### Poisson's ratios in a set of crystals of two elements

We calculated the Poisson's ratios of 16 crystals of two elements with PET-OMAD-S, using UPET 0.3.1. The results are summarized in the table. Unlike the other columns, the mean atomic mass is taken from the formula, not calculated.

```
crystal             Poisson's ratio  mean atomic mass (u)
Mg5Cd (P-62m)                0.2855                 38.99
In4Au (Ccce)                 0.4381                131.25
Al3Cu (C2/m)                 0.3314                 36.12
TiPd3 (Cu3Au type)           0.2811                 91.78
Ba2Sb (I4/mmm)               0.2531                132.14
HfO2 (Pa-3)                  0.3063                 70.16
CuIr (P4/nmm)                0.2728                127.88
BaPb (Cmcm)                  0.2802                172.26
Sn3Pb (Cu3Au type)           0.4484                140.83
InAu (NiAs type)             0.4082                155.89
SrAl4 (I4/mmm)               0.3811                 39.11
BePd2 (I4/mmm)               0.3284                 73.95
Al2Pd3 (I4/mmm)              0.3986                 74.64
SiGe9 (Cm)                   0.2457                 68.18
InSb7 (Im-3m)                0.3934                120.89
SiGe7 (Pmn2_1)               0.2427                 67.06
```

Knowing the mean atomic mass of a crystal here says little about its Poisson's ratio. The mean Poisson's ratio is 0.4132 among the 3 crystals that contain indium and 0.3119 among those that do not. The mean atomic mass of In4Au, 131.25 u, is close to the 132.14 u of Ba2Sb. Their values of the Poisson's ratio are well apart, 0.4381 and 0.2531.